## Crystals that contain nitrogen: minimum optical phonon frequency, shear modulus, Poisson's ratio and elastic constant C12

The table covers 13 crystals that contain nitrogen. For each one it lists the minimum optical phonon frequency, shear modulus, Poisson's ratio and elastic constant C12, as calculated in tblite with GFN1-xTB.

```
crystal     structure  min. optical phonon at Γ (cm⁻¹)  shear modulus (GPa)  Poisson's ratio  C12 (GPa)
ScIn5N6          P31m                               72                27.15           0.3473         70
In6P5N           P31m                               48                24.90           0.3340         52
Ga6As5N          P3m1                               31                26.62           0.3093         52
TiSi5N8           I-4                              181                80.74           0.3221        168
TiSi4GeN8         I-4                              165                76.80           0.3152        153
B2PN            I-42d                              378               205.19           0.1707        133
Si2PbN4         I-42d                               87                64.65           0.2939        101
Sc2Ga5InN8      P-42m                               67                40.26           0.3184         81
B3SbAs2N2        P3m1                               49                35.95           0.3761        145
Si5SnN8           I-4                              114                73.16           0.3227        158
TiGa3N4         Pm-3m                             −184                76.02           0.2352         65
Ti4C3N          Pm-3m                              225               136.67           0.2805        173
B6As5N           P31m                              149               150.95           0.1736         86
```

The highest shear modulus in the table belongs to B2PN, at 205.19 GPa, and the lowest to In6P5N, at 24.90 GPa. In most cases, going to a crystal with a higher shear modulus also brings a higher minimum optical phonon frequency. TiGa3N4 and ScIn5N6 run against this: TiGa3N4 has the higher shear modulus (76.02 GPa against 27.15 GPa), yet its minimum optical phonon frequency is lower (−184 cm⁻¹ against 72 cm⁻¹).

In the table of phonon frequencies, a negative value stands for an imaginary frequency. An imaginary frequency tells us that the structure is not stable in this form.